For 8 crystals that contain aluminium, we calculated the bulk modulus, mean nearest-neighbour distance and density with PBE, using the unnamed plane-wave code. The results are collected in the following table. The mean atomic mass in the table is not a calculated result. It follows directly from the formula.

| crystal | structure | bulk modulus (GPa) | mean nearest-neighbour distance (Å) | mean atomic mass (u) | density (g/cm³) |
|---|---|---|---|---|---|
| La2YAl3O9 | P-3m1 | 194 | 2.0405 | 39.4 | 6.06 |
| AlGa2N3 | Imm2 | 179 | 1.9242 | 34.7 | 5.07 |
| ScAl2InO6 | R3 | 174 | 1.9392 | 31.0 | 5.00 |
| ScAlIn2O6 | R3 | 170 | 2.0081 | 39.8 | 5.65 |
| YAlGa4N6 | Cm | 160 | 1.9573 | 39.9 | 5.30 |
| Ba4TaNbAl2O12 | I4/mmm | 154 | 2.1463 | 53.5 | 6.75 |
| Lu3ScAl2Ga2O12 | R3 | 150 | 1.9758 | 47.8 | 7.24 |
| MgAlInS4 | Imma | 71 | 2.4797 | 42.0 | 3.31 |

The bulk modulus and the mean atomic mass tend to move in opposite directions: where the bulk modulus is higher, the mean atomic mass is usually lower. This does not hold for La2YAl3O9 and ScAl2InO6. The bulk modulus of La2YAl3O9 is higher (194 GPa against 174 GPa), but its mean atomic mass of 39.4 u is higher than the 31.0 u of ScAl2InO6.

Likewise, Ba4TaNbAl2O12 does not follow the tendency when set beside MgAlInS4. Its bulk modulus (154 GPa) is higher than that of MgAlInS4 (71 GPa), while its mean atomic mass (53.5 u) is higher than that of MgAlInS4 (42.0 u). La2YAl3O9 has the highest bulk modulus of all entries (194 GPa), while MgAlInS4 has the lowest (71 GPa).